**Calculated ionisation energy, band gap, surface energy and mean nearest-neighbour distance of films that contain oxygen**

We report calculated ionisation energy, band gap, surface energy and mean nearest-neighbour distance for 9 films that contain oxygen. Calculations used PBEsol in VASP.

```
crystal          crystal structure    film  ionisation energy (eV)  band gap (eV)  surface energy (J/m²)  mean nearest-neighbour distance (Å)
LaCuSeO(100)                P4/nmm   4.0 Å                    4.03          1.127                   0.74                               2.3273
Sn2PbO3(010)                P2_1/m   7.9 Å                    4.46          0.944                   0.46                               2.1618
Li2O(111)             antifluorite  15.9 Å                    3.95          3.041                   0.60                               1.9835
TaInO4(010)                   P2/c  17.4 Å                    7.04          3.141                   0.87                               1.9585
MgZnO2(010)                 Pmc2_1  11.2 Å                    5.20          1.714                   1.32                               1.9315
ScAlMgO4(11-20)                R3m   4.9 Å                    5.48          3.393                   1.47                               1.8950
AlInO3(11-20)                  R3m   8.1 Å                    6.56          1.586                   1.39                               1.8918
MgGeO3(11-20)                  R-3   7.4 Å                    7.04          2.633                   1.48                               1.8776
GaBSO2(010)                   Ima2  13.5 Å                    6.27          1.185                   0.48                               1.6561
```

In most cases the mean nearest-neighbour distance is smaller where the ionisation energy is higher. For TaInO4(010) and GaBSO2(010) the trend does not hold: TaInO4(010) has the higher ionisation energy (7.04 eV, 6.27 eV for GaBSO2(010)), and its mean nearest-neighbour distance of 1.9585 Å is larger than the 1.6561 Å of GaBSO2(010).